We calculated the Young's modulus and effective electron mass of 9 crystals that contain strontium with r2SCAN, using VASP. The results are listed below.

```
crystal           structure  Young's modulus (GPa)  electron mass (mₑ)
SrSe              rock salt                  73.49               0.391
Sr6BiAsN2             Fm-3m                  97.38               0.249
Sr3As2                 R-3c                  38.63               0.207
SrZrO3     cubic perovskite                 245.76               0.511
SrSnO3     cubic perovskite                 253.80               0.226
Sr6BiSbN2             Fm-3m                  95.92               0.218
Sr4H3F5               P-43m                  83.93               2.342
SrZrO3                 Pnma                 226.86               0.692
SrI2               fluorite                  19.03               0.524
```

No clear trend links the effective electron mass to the Young's modulus across these crystals. Of all entries, Sr4H3F5 has the largest effective electron mass (2.342 mₑ) and Sr3As2 the smallest effective electron mass (0.207 mₑ).